Computed mean nearest-neighbour distance and surface energy of films that contain zirconium

The following table reports calculated values of the mean nearest-neighbour distance and surface energy for 9 films that contain zirconium, obtained at the PET-OMat-S level in UPET.

```
crystal	crystal structure	film	mean nearest-neighbour distance (Å)	surface energy (J/m²)
ZrTa2C3(100)	P2_1/m	16.6 Å	2.199	2.9
ZrVNi4(100)	C2/m	3.9 Å	2.479	2.2
Zr3N2(0001)	R-3c	7.9 Å	2.156	2.2
ZrGa3(100)	I4/mmm	5.9 Å	2.739	1.4
ZrCuSn2(100)	P4/nmm	8.3 Å	2.760	1.1
ZrHfWN3(010)	Imm2	6.7 Å	2.174	1.0
ZrGeO4(001)	I4_1/a	7.9 Å	1.851	0.8
ZrSeO(100)	P4/nmm	7.3 Å	2.346	0.8
BaZrS3(100)	Pnma	10.6 Å	2.612	0.5
```

Of the crystals in the table, ZrTa2C3(100) has the highest surface energy, at 2.9 J/m², while BaZrS3(100) has the lowest, at 0.5 J/m². No consistent connection between the surface energy and the mean nearest-neighbour distance emerges from these data.